# Crystals that contain aluminium compared by formation energy and mean nearest-neighbour distance

The table lists the formation energy and mean nearest-neighbour distance of 8 crystals that contain aluminium, calculated with LDA in Quantum ESPRESSO. The column for mean atomic mass is derived from the formula alone.

```
crystal    structure  formation energy (eV/atom)  mean atomic mass (u)  mean nearest-neighbour distance (Å)
ScAlN2         P-6m2                      −1.788                 24.99                               2.0123
LiAlPI           R3m                      −0.252                 47.95                               2.3859
Al2Ga2PN3       Pmm2                      −0.877                 33.30                               1.9695
AlBSb2           R3m                       0.319                 70.33                               2.3622
Al2CuAg      Heusler                      −0.043                 56.34                               2.6367
AlBPN          P-6m2                      −0.592                 20.69                               1.8140
TiAl3N4        P-43m                      −1.582                 23.11                               1.8958
AlGa2Co2       P-3m1                      −0.376                 56.86                               2.3751
```

- The formation energy is highest for AlBSb2 (0.319 eV/atom) and lowest for ScAlN2 (−1.788 eV/atom).
- Mean atomic mass and formation energy mostly rise together here.
- Compare ScAlN2 and AlBPN: the mean atomic mass is 24.99 u against 20.69 u, the formation energy −1.788 eV/atom against −0.592 eV/atom, so ScAlN2 combines a higher mean atomic mass with a formation energy that is lower.